# Calculated Fermi velocities for crystals of two elements

For 17 crystals of two elements, the table gives the Fermi velocities. These values come from calculations with LAK, carried out in VASP. For the structures themselves we relied on a previous relaxation with PBE. Unlike the other columns, the mean atomic mass needs no calculation beyond the chemical formula.

| crystal | structure | mean atomic mass (u) | mean Fermi velocity (×10⁵ m/s) |
|---|---|---|---|
| ZnPb3 | Fm-3m | 171.74 | 10.43 |
| SiSn | P2/c | 73.40 | 10.22 |
| Ag2Bi | P6/mmm | 141.57 | 8.74 |
| AlNi | WC type | 42.84 | 6.52 |
| AlRu | CsCl type | 64.03 | 5.67 |
| RuRe | R-3m | 143.64 | 5.67 |
| NbAl | R-3m | 59.94 | 4.99 |
| MnP | NiAs type | 42.96 | 4.53 |
| CoIr | NiAs type | 125.58 | 4.42 |
| FeNi3 | Cu3Au type | 57.98 | 4.22 |
| FeNi | C2/m | 57.27 | 3.84 |
| NiRu2 | CdI2 type | 86.94 | 3.74 |
| WN | I4/mmm | 98.92 | 3.46 |
| AlNi3 | Fm-3m | 50.77 | 3.01 |
| Ni3Pt | Cu3Au type | 92.79 | 2.94 |
| Pd3Ge | Cu3Au type | 97.97 | 2.54 |
| NiCu | I4_1/amd | 61.12 | 2.09 |

If we set the mean atomic mass against the Fermi velocity, no clear pattern emerges for these crystals. The highest Fermi velocity in the table belongs to ZnPb3, at 10.43 ×10⁵ m/s, and the lowest to NiCu, at 2.09 ×10⁵ m/s. The 7 crystals that contain nickel have a mean Fermi velocity of 3.77 ×10⁵ m/s, the others one of 6.07 ×10⁵ m/s.